Table of density of states near the Fermi level, Fermi velocity and formation energy for crystals of space group R-3m

These are my PBEsol results from GPAW 26.7.0 for 12 crystals of space group R-3m, listing the density of states near the Fermi level, Fermi velocity and formation energy of each.

```
crystal  DOS within 0.2 eV of the Fermi level (states/eV per atom)  mean Fermi velocity (×10⁵ m/s)  formation energy (eV/atom)
Mn2PI                                                        0.740                            2.46                     -0.1270
TiMoSi2                                                      0.617                            3.43                     -0.1780
NiIr                                                         1.532                            3.46                      0.0341
ZrVC2                                                        0.439                            4.04                     -0.6268
Ru2N                                                         1.010                            4.60                      0.4525
MnZnTe2                                                      0.504                            4.88                     -0.0529
HfNb                                                         1.422                            4.92                      0.2324
AgSbSe2                                                      0.153                            5.04                     -0.1783
ZrHfC2                                                       0.150                            5.78                     -0.9718
CuSbSe2                                                      0.242                            6.43                     -0.1318
ZnAu                                                         0.307                           10.89                     -0.1472
MgHg                                                         0.377                           11.42                     -0.2189
```

Crystals with a higher formation energy mostly have a higher density of states near the Fermi level as well, though not in every case. I'd point to CuSbSe2 and ZrVC2 as one exception. The formation energy is -0.1318 eV/atom for CuSbSe2 and -0.6268 eV/atom for ZrVC2, while the density of states near the Fermi level is 0.242 states/eV per atom for CuSbSe2 and 0.439 states/eV per atom for ZrVC2, so the density of states near the Fermi level of CuSbSe2 is lower despite its higher formation energy.